### Calculated surface energy, ionisation energy and mean nearest-neighbour distance of films with (110) faces

For 12 films with (110) faces, the table gives surface energy, ionisation energy and mean nearest-neighbour distance as calculated with PBEsol in Quantum ESPRESSO 7.5.

| crystal | crystal structure | film | surface energy (J/m²) | ionisation energy (eV) | mean nearest-neighbour distance (Å) |
|---|---|---|---|---|---|
| Ba2AgSb(110) | Heusler | 8.7 Å | 0.501 | 2.9 | 3.470 |
| Na2Se(110) | antifluorite | 19.4 Å | 0.365 | 4.6 | 2.903 |
| Sb4Te3Se3(110) | P-1 | 7.0 Å | 0.285 | 4.9 | 2.691 |
| CdSe(110) | zinc blende | 12.9 Å | 0.337 | 5.7 | 2.599 |
| SrO(110) | rock salt | 7.2 Å | 1.169 | 3.2 | 2.363 |
| Sc3Ga2N5(110) | I4/mmm | 6.6 Å | 1.114 | 4.0 | 2.119 |
| ZrHfO4(110) | I4_1/a | 5.4 Å | 1.773 | 5.3 | 2.056 |
| GaN(110) | zinc blende | 20.7 Å | 1.943 | 5.8 | 1.929 |
| InAlN2(110) | I-42d | 10.0 Å | 1.935 | 5.4 | 1.922 |
| TiO2(110) | I4_1/amd | 5.3 Å | 1.065 | 7.3 | 1.810 |
| Ge2N2O(110) | Cmc2_1 | 4.9 Å | 1.357 | 6.7 | 1.760 |
| Li2SiO3(110) | Cmc2_1 | 14.0 Å | 0.984 | 5.9 | 1.708 |

A larger mean nearest-neighbour distance tends to go with a lower ionisation energy. One exception is Na2Se(110). Its mean nearest-neighbour distance is larger than that of SrO(110), 2.903 Å against 2.363 Å, but its ionisation energy is higher, 4.6 eV against 3.2 eV. The ionisation energy is highest for TiO2(110) and lowest for Ba2AgSb(110), at 7.3 eV and 2.9 eV.